The table below lists the mean nearest-neighbour distance, work function and density of states near the Fermi level of 13 films that contain nickel, calculated with PBEsol in Quantum ESPRESSO.

| crystal | crystal structure | film | mean nearest-neighbour distance (Å) | work function (eV) | DOS within 0.2 eV of the Fermi level (states/eV per atom) |
|---|---|---|---|---|---|
| Hf2TiNi3(010) | – | 15 Å, Ti at the surface | 2.55 | 4.117 | 0.93 |
| Ti4Ni3Cu2(111) | – | 10 Å, Cu at the surface | 2.37 | 4.875 | 1.12 |
| YNiSi3(100) | Cmmm | 3.9 Å | 2.40 | 4.404 | 0.59 |
| Ni3Pd2(100) | – | 7 Å, Pd at the surface | 2.48 | 5.021 | 1.70 |
| LaZnNi(10-10) | P-62m | 18.5 Å | 2.68 | 2.767 | 0.75 |
| Co2Ni(110) | I4/mmm | 6.9 Å | 2.38 | 4.846 | 1.25 |
| NbNi3(100) | I4/mmm | 7.2 Å | 2.47 | 4.628 | 1.01 |
| Al2Ni(11-20) | CdI2 type | 5.6 Å | 2.36 | 4.413 | 0.61 |
| Li4NiPdAs4(100) | C2/m | 12.6 Å | 2.51 | 3.366 | 0.21 |
| NiPtSi2(100) | Pmn2_1 | 5.2 Å | 2.29 | 4.768 | 0.43 |
| In3Ni2(0001) | P-3m1 | 10.6 Å | 2.62 | 4.168 | 0.47 |
| NiB(100) | Cmcm | 8.7 Å | 1.90 | 5.041 | 0.40 |
| NiSi2(111) | fluorite | 15.6 Å | 2.32 | 4.618 | 0.33 |

In general, the mean nearest-neighbour distance is smaller where the work function is larger. The trend does not hold for all pairs. The work function of Ni3Pd2(100) is larger than that of Al2Ni(11-20) (5.021 eV against 4.413 eV), but its mean nearest-neighbour distance is larger (2.48 Å against 2.36 Å).

The crystals Ni3Pd2(100) and NiB(100) have nearly the same work function (5.021 eV and 5.041 eV) but clearly different values of mean nearest-neighbour distance (2.48 Å and 1.90 Å). The largest work function in the table belongs to NiB(100) (5.041 eV), whereas the smallest work function is found for LaZnNi(10-10) (2.767 eV).